## Crystals that contain tin: calculated formation energy, effective hole mass and minimum direct gap

The table below lists the formation energy, effective hole mass and minimum direct gap of 10 crystals that contain tin, calculated with PBE in the unnamed code.

```
crystal,formation energy (eV/atom),hole mass (mₑ),minimum direct gap (eV)
Cs2Sn2I3Cl3 (P-4m2),-1.23,0.10,0.771
BeCdSn2P4 (I-4),-0.16,0.17,0.719
CdSn4Te2S3 (R3m),-0.35,0.34,0.664
GeSnC14 (P-4m2),1.02,0.37,1.871
ZrHf2SnSe8 (I-42m),-0.88,0.42,0.744
TiSnPb2O6 (Pmm2),-1.82,0.62,1.894
Si4GeSnN8 (Pm),-0.56,1.23,2.726
Hf3SnO8 (I-42m),-2.93,1.59,3.712
Ba3HfSn2O9 (P4/mmm),-2.56,1.93,1.532
ZnSi2SnO7 (C2),-2.17,1.99,3.091
```

- With 1.02 eV/atom, the formation energy of GeSnC14 is the highest in the table. That of Hf3SnO8, −2.93 eV/atom, is the lowest.
- The effective hole mass and the formation energy tend to move in opposite directions: where the effective hole mass is larger, the formation energy is mostly lower.
- One counterexample is GeSnC14, whose effective hole mass of 0.37 mₑ is larger than that of Cs2Sn2I3Cl3 (0.10 mₑ). Its formation energy of 1.02 eV/atom is nevertheless higher than the −1.23 eV/atom found for Cs2Sn2I3Cl3.
- Averaged over the 4 crystals that contain oxygen, the formation energy is −2.37 eV/atom. For the remaining crystals the mean is −0.36 eV/atom.